I ran SevenNet-0 calculations in SevenNet for 12 crystals that contain gallium, and the table collects the resulting shear modulus and maximum zone-centre phonon frequency without LO shift.

| crystal | shear modulus (GPa) | max. phonon at Γ, no LO shift (cm⁻¹) |
|---|---|---|
| YGaN2 (R-3m) | 32 | 552 |
| Ga2In5As6P (R3m) | 21 | 297 |
| ScAlGa2O6 (R3) | 82 | 659 |
| Al2Ga4SbN5 (P3m1) | 33 | 726 |
| AlGaSbP (Pmm2) | 22 | 370 |
| AlGa2P2N (Imm2) | 34 | 433 |
| GaIn3As4 (P-43m) | 20 | 200 |
| Ba3VGa3Si2O14 (P321) | 41 | 948 |
| CsGaCl3 (Fm-3m) | 11 | 251 |
| Zn2Ga2O5 (P6_3/mmc) | 45 | 626 |
| YGa4N5 (R-3m) | 72 | 607 |
| GaAlN2 (P3m1) | 97 | 660 |

The highest shear modulus in the table belongs to GaAlN2, at 97 GPa, and the lowest to CsGaCl3, at 11 GPa. The shear modulus and the maximum zone-centre phonon frequency without LO shift largely move in step: the higher the one, the higher the other, as a rule. YGa4N5 and Al2Ga4SbN5 break the pattern. With 72 GPa, YGa4N5 has the higher shear modulus (against 33 GPa for Al2Ga4SbN5), while its maximum zone-centre phonon frequency without LO shift of 607 cm⁻¹ is lower than the 726 cm⁻¹ of Al2Ga4SbN5. I found another exception in ScAlGa2O6 and Ba3VGa3Si2O14. Although ScAlGa2O6 has the higher shear modulus of the two, 82 GPa versus 41 GPa, its maximum zone-centre phonon frequency without LO shift is lower: 659 cm⁻¹ against 948 cm⁻¹ for Ba3VGa3Si2O14.